The following table summarizes the effective electron mass and band gap of 8 crystals that contain oxygen, as calculated with CP2K at the PBEsol level. The structures used here were obtained from a preceding relaxation with r2SCAN. No calculation is involved in the mean atomic mass, which is fixed by the formula of each compound.

```
crystal       structure  electron mass (mₑ)  mean atomic mass (u)  band gap (eV)
Ba3HfTi2O9       P4/mmm                0.61                  55.3          1.703
LuYSc2Ta4O16         C2                1.39                  55.6          3.786
Hf3TiO8            Cmmm                1.34                  59.3          1.720
NbVO5              C2/m                0.63                  32.0          1.073
Lu2TaNbO8            P2                4.19                  62.6          3.500
Cu2WSnO6            R-3                0.88                  52.6          0.521
Li3BrO            Pm-3m                0.39                  23.3          4.261
Si2SnO6            C222                0.60                  30.1          3.387
```

On the whole, crystals with a larger effective electron mass are found to have a higher mean atomic mass. This tendency does not hold for LuYSc2Ta4O16 and Hf3TiO8. Although LuYSc2Ta4O16 has the larger effective electron mass of the two (1.39 mₑ against 1.34 mₑ), its mean atomic mass, 55.6 u, is lower than that of Hf3TiO8, 59.3 u. The effective electron mass of Ba3HfTi2O9 and Si2SnO6 is almost the same (0.61 mₑ and 0.60 mₑ), but their mean atomic mass differs clearly (55.3 u and 30.1 u). The smallest effective electron mass is obtained for Li3BrO, with 0.39 mₑ, and the largest for Lu2TaNbO8, with 4.19 mₑ.